## Computed lattice parameter c, lattice parameter b and volume per atom for a set of crystals of space group P-1 that contain antimony

The data set covers 13 crystals of space group P-1 that contain antimony. For each of them the lattice parameter c, lattice parameter b and volume per atom were calculated in VASP with PBE, and the results are listed in the table. PBE usually gives volumes slightly larger than measured ones, and so densities that are slightly too low.

```
crystal      c (Å)  b (Å)  volume per atom (Å³)
Cd2CoNiSb8    6.77   6.63                 24.63
PdBiSb        6.81   5.59                 24.90
BiSbP2O10     7.30   5.56                 13.66
BiSbAs2O10    7.40   5.77                 14.84
Bi3SbO7       7.71   7.05                 15.46
Na4TaSb3O12   7.80   5.55                 11.88
Na4Ta3SbO12   7.84   5.57                 12.04
Mn3PdSb12     8.13   8.13                 25.90
Sr5Sb3O12     8.39   5.99                 14.81
Sr5Sb2PO12    8.40   5.81                 14.12
Ca8SbAsP2I4   8.84   8.82                 31.77
RbSb2S4       9.48   6.85                 29.87
CsSb2S4       9.81   7.07                 31.91
```

The lattice parameter b ranges from 5.55 Å for Na4TaSb3O12 up to 8.82 Å for Ca8SbAsP2I4. In general, the volume per atom follows the lattice parameter b: where the lattice parameter b is larger, the volume per atom is usually larger too. Set against PdBiSb, Sr5Sb3O12 breaks the pattern: with 5.99 Å its lattice parameter b is larger than the 5.59 Å of PdBiSb, but with 14.81 Å³ its volume per atom is smaller than the 24.90 Å³ of PdBiSb. For the 7 crystals that contain oxygen, the mean lattice parameter b comes to 5.90 Å, against 7.18 Å for the other entries.